For 14 crystals that contain tin, the formation energy and volume per atom given below were calculated with PBE using CP2K. Densities from PBE are usually slightly too low, because the volumes it gives are slightly larger than measured.

\begin{tabular}{lrrr}
\hline
crystal & structure & formation energy (eV/atom) & volume per atom (Å³) \\
\hline
Ti2SnO6 & C222 & -2.39 & 21.4 \\
Ba3GeSnB6O16 & P1 & -2.38 & 12.9 \\
BaCaSn2O6 & P4/mmm & -1.98 & 14.4 \\
WSnO5 & Pmn2\_1 & -1.72 & 14.6 \\
CaZrPd2Sn2 & R3m & -0.62 & 24.0 \\
Ti2SnPbSe6 & P4/mmm & -0.54 & 25.3 \\
HgSn3S4 & R-3m & -0.30 & 24.5 \\
CdW6SnSe6 & P-6 & -0.13 & 22.2 \\
Ni3Sn & Cu3Au type & -0.07 & 13.3 \\
Si2GeSn & Fmm2 & 0.20 & 26.3 \\
Ta2GeSnC2 & P3m1 & 0.37 & 17.4 \\
GeSnN2 & I-42d & 0.40 & 15.0 \\
Si3Ge2Sn3PbC3 & Cm & 0.58 & 20.6 \\
GeSnPb7C7 & P3m1 & 1.34 & 20.3 \\
\hline
\end{tabular}

The table shows no clear relation between volume per atom and formation energy. Ba3GeSnB6O16 has the smallest volume per atom (12.9 Å³), and Si2GeSn the largest (26.3 Å³). For the 4 crystals that contain oxygen, the mean volume per atom is 15.8 Å³, against 20.9 Å³ for the others.